Data on films with (11-20) faces: surface energy, mean nearest-neighbour distance and minimum direct gap

The table below lists the surface energy, mean nearest-neighbour distance and minimum direct gap of 12 films with (11-20) faces, calculated with PBEsol in Quantum ESPRESSO.

| crystal | crystal structure | film | surface energy (J/m²) | mean nearest-neighbour distance (Å) | minimum direct gap (eV) |
|---|---|---|---|---|---|
| TiSiC2(11-20) | P6_3mc | 7.9 Å | 1.99 | 1.8779 | 0.926 |
| LiGaO2(11-20) | R-3m | 8.7 Å | 1.64 | 1.9470 | 2.682 |
| AlInO3(11-20) | R3c | 10.3 Å | 1.42 | 1.9119 | 1.865 |
| ZrZnO3(11-20) | R3c | 7.9 Å | 1.22 | 1.9681 | 3.229 |
| LiNbO3(11-20) | R3c | 10.3 Å | 1.11 | 1.8768 | 3.131 |
| AlP(11-20) | wurtzite | 5.8 Å | 0.97 | 2.3303 | 1.477 |
| Ga3AsP2(11-20) | P3m1 | 5.8 Å | 0.84 | 2.3556 | 0.560 |
| Ga5As4P(11-20) | R3m | 4.0 Å | 0.57 | 2.3685 | 1.762 |
| AlGa4Sb5(11-20) | R3m | 8.7 Å | 0.55 | 2.6409 | 0.999 |
| In2PN(11-20) | P3m1 | 7.6 Å | 0.48 | 2.2073 | 0.684 |
| InCuSe2(11-20) | P3m1 | 8.1 Å | 0.32 | 2.4357 | 0.687 |
| ZnHgSe2(11-20) | P3m1 | 6.2 Å | 0.23 | 2.4510 | 1.495 |

Where the surface energy is higher, the mean nearest-neighbour distance is in most cases smaller. Compared with LiNbO3(11-20), LiGaO2(11-20) has the higher surface energy (1.64 J/m² against 1.11 J/m²), but its mean nearest-neighbour distance, 1.9470 Å, is larger than the 1.8768 Å of LiNbO3(11-20).